Computed change in volume per atom, density of states near the Fermi level and substitution energy of selected point defects in crystals that contain silicon

Listed below are 7 point defects in crystals that contain silicon together with their change in volume per atom, density of states near the Fermi level and substitution energy. All values were obtained from PBE calculations performed in VASP 6.6.1.

| crystal | crystal structure | defect | change in volume (%) | DOS within 0.4 eV of the Fermi level (states/eV per atom) | substitution energy (eV) |
|---|---|---|---|---|---|
| Hf5Si3N | P6_3/mcm | Ti-doped, cell of 36 atoms | −0.86 | 0.39 | −0.331 |
| Si5Ge2C | R3m | As-doped, cell of 32 atoms | 0.25 | 0.11 | 0.067 |
| PdRuSi4 | R-3m | Ga-doped, cell of 24 atoms | 1.03 | 0.39 | 0.160 |
| WSi2 | I4/mmm | Hf-doped, cell of 27 atoms | 1.84 | 0.21 | 0.213 |
| Co3NiSi8 | Fmmm | Fe-doped, cell of 24 atoms | 0.18 | 0.33 | 0.521 |
| WMoSi3Ge | P4mm | Pb-doped, cell of 24 atoms | 3.25 | 0.20 | 2.765 |
| CoNiSi4 | P4/mmm | Ga-doped, cell of 24 atoms | 5.20 | 0.30 | 3.770 |

Ga-doped CoNiSi4 shows the largest change in volume per atom in the set, 5.20 %, while Ti-doped Hf5Si3N shows the smallest, −0.86 %. In general, a larger change in volume per atom is accompanied by a higher substitution energy, with some exceptions. One case that departs from this is Ga-doped PdRuSi4, whose change in volume per atom of 1.03 % exceeds the 0.18 % of Fe-doped Co3NiSi8, while its substitution energy of 0.160 eV is lower than the 0.521 eV of Fe-doped Co3NiSi8. The energies listed refer to neutral defects, for which atoms are exchanged with the pure elements.